The elastic constant C13, volume per atom and elastic constant C12 of selected crystals that contain nickel, as calculated

The table below collects the elastic constant C13, volume per atom and elastic constant C12 for 13 crystals that contain nickel. Every value comes from an EAM calculation carried out in LAMMPS.

\begin{tabular}{lrrrr}
\hline
crystal & structure & C13 (GPa) & volume per atom (Å³) & C12 (GPa) \\
\hline
TaNi3 & I4/mmm & 170 & 11.9 & 208 \\
Fe2Co2NiPt & P4mm & 183 & 11.5 & 193 \\
Co2NiPt & P4/mmm & 179 & 11.7 & 176 \\
FeCoNiPd & P4mm & 159 & 12.2 & 159 \\
Fe3Co4Ni5 & P4/mmm & 143 & 11.2 & 144 \\
TiCoNiCu & P4mm & 116 & 12.9 & 135 \\
Ni4PdPt & R-3m & 18 & 13.3 & 127 \\
Fe2Ni3Au3 & P-4m2 & 124 & 13.4 & 126 \\
FeNi2Pd & R3m & 90 & 12.2 & 111 \\
Ni3Au & R-3m & 92 & 12.7 & 103 \\
Al2NiCuPt & P3m1 & 77 & 14.6 & 101 \\
CoNi3Ag4 & R3m & 89 & 14.4 & 99 \\
NiPd & P4/mmm & 141 & 13.1 & 95 \\
\hline
\end{tabular}

In general, the elastic constant C13 runs against the volume per atom: where the volume per atom is larger, the elastic constant C13 is usually lower. One departure from this trend is NiPd: its volume per atom of 13.1 Å³ is larger than that of FeNi2Pd (12.2 Å³), yet its elastic constant C13, 141 GPa, is higher than the 90 GPa of FeNi2Pd. Ni4PdPt and Fe2Ni3Au3 have nearly the same volume per atom, 13.3 Å³ and 13.4 Å³, but clearly different elastic constants C13, 18 GPa and 124 GPa. The volume per atom ranges from 11.2 Å³ for Fe3Co4Ni5 up to 14.6 Å³ for Al2NiCuPt. Taken together, the 5 crystals in the table that contain iron reach a mean volume per atom of 12.1 Å³, while the others average 13.1 Å³. Calculations of this kind do not show whether all of these crystals can actually be made, and some of them exist only on paper.